Defect formation energy and maximum shift of a host atom calculated for point defects in crystals that contain tantalum

For 10 point defects in crystals that contain tantalum, the defect formation energy and maximum shift of a host atom were obtained from PBEsol calculations in Quantum ESPRESSO and are collected in the following table.

| crystal | crystal structure | defect | defect formation energy (eV) | max. shift of a host atom (Å) |
|---|---|---|---|---|
| Ta2WMoN4 | P3m1 | W-on-Ta antisite (site 2 of 2), cell of 32 atoms | 1.4 | 0.013 |
| TaNbCN | R3m | N vacancy, cell of 27 atoms | 1.6 | 0.059 |
| TaWMoP3 | Amm2 | P vacancy (next to 2 Mo and 4 Ta), cell of 29 atoms | 3.6 | 0.072 |
| Ta2NbVC4 | Pmm2 | V vacancy, cell of 31 atoms | 4.4 | 0.108 |
| TaInSe2 | P-6m2 | Ta-on-Se antisite, cell of 36 atoms | 4.4 | 0.209 |
| TaNbN2 | P-6m2 | B interstitial, cell of 37 atoms | 5.0 | 0.076 |
| K2TaNbO6 | P4/mmm | O vacancy (next to 2 Nb), cell of 29 atoms | 5.3 | 0.173 |
| TaNb2N3 | P-6m2 | C interstitial, cell of 25 atoms | 5.8 | 0.700 |
| Ta2O5 | Pbam | O vacancy (site 3 of 3), cell of 27 atoms | 6.4 | 0.480 |
| Y2TaNbO8 | P2 | Y vacancy (site 1 of 2), cell of 23 atoms | 14.9 | 0.319 |

The highest defect formation energy in the table is found for the Y vacancy in Y2TaNbO8 (14.9 eV), and the lowest for the W-on-Ta antisite in Ta2WMoN4 (1.4 eV). On the whole, crystals with a larger maximum shift of a host atom are found to have a higher defect formation energy. This tendency does not hold for the C interstitial in TaNb2N3 and the Y vacancy in Y2TaNbO8. Although the C interstitial in TaNb2N3 has the larger maximum shift of a host atom of the two (0.700 Å against 0.319 Å), its defect formation energy, 5.8 eV, is lower than that of the Y vacancy in Y2TaNbO8, 14.9 eV. The 3 crystals that contain oxygen have a mean defect formation energy of 8.9 eV, compared with 3.7 eV for the others.

Neutral defects are assumed throughout, and the pure elements serve as the reservoir with which atoms are exchanged.